8 point defects in crystals that contain cobalt with their substitution energy and distance to the site's neighbours, calculated with PBEsol in the unnamed plane-wave code.

| crystal | crystal structure | defect | substitution energy (eV) | mean distance to neighbours (Å) |
|---|---|---|---|---|
| Co3Mo | P6_3/mmc | Nb-doped, cell of 24 atoms | -0.529 | 2.543 |
| NbCoTe2 | – | Ni-doped, sheet, cell of 32 atoms | -0.311 | 2.630 |
| HfCo4Ge6 | I-42m | Zn-doped, cell of 33 atoms | -0.008 | 2.404 |
| VCo4Ni3Si4 | Pm | Al-doped, cell of 24 atoms | 0.628 | 2.590 |
| Ti3Co3SiGe2 | P-6 | Sb-doped, cell of 27 atoms | 0.918 | 2.645 |
| Ti4Co7Ge6 | Im-3m | Sn-doped, cell of 34 atoms | 1.166 | 2.499 |
| AlCo | CsCl type | In-doped, cell of 32 atoms | 2.069 | 2.520 |
| Co3PtSi4 | R3 | Zn-doped, cell of 32 atoms | 2.651 | 2.632 |

The largest distance to the site's neighbours belongs to Sb-doped Ti3Co3SiGe2 at 2.645 Å, the smallest distance to the site's neighbours to Zn-doped HfCo4Ge6 at 2.404 Å. Between substitution energy and distance to the site's neighbours there is no clear trend in these data. The 3 crystals that contain silicon have a mean distance to the site's neighbours of 2.622 Å, the others 2.519 Å. The energies given are for neutral defects, where atoms are exchanged with the pure elements.